Films that contain sulfur: band gap, ionisation energy and electron affinity

For 6 films that contain sulfur, the band gap, ionisation energy and electron affinity were calculated with WC, using PySCF, and the results are collected in the following table. Structural relaxation was carried out beforehand, with PBEsol.

| crystal | crystal structure | film | band gap (eV) | ionisation energy (eV) | electron affinity (eV) |
|---|---|---|---|---|---|
| Al2S3(0001) | R-3c | 5.4 Å | 2.0 | 6.174 | 4.20 |
| ZnS(10-10) | wurtzite | 6.6 Å | 2.4 | 5.879 | 3.47 |
| HgS(110) | – | 12 Å, S at the surface | 0.5 | 5.525 | 5.07 |
| Hg3SeS2(110) | – | 12 Å, Se at the surface | 0.4 | 5.263 | 4.91 |
| Ge5Te2Se2S(11-20) | R3m | 4.0 Å | 0.8 | 4.873 | 4.08 |
| Pb2TeS(11-20) | R-3m | 8.7 Å | 1.0 | 4.629 | 3.62 |

Of the crystals listed, HgS(110) has the largest electron affinity, 5.07 eV, and ZnS(10-10) the smallest, 3.47 eV. On the whole, the crystals with the larger band gap are those with the smaller electron affinity. Al2S3(0001) and Ge5Te2Se2S(11-20) form an exception: with band gap values of 2.0 eV and 0.8 eV, the electron affinity of Al2S3(0001) (4.20 eV) is larger than that of Ge5Te2Se2S(11-20) (4.08 eV).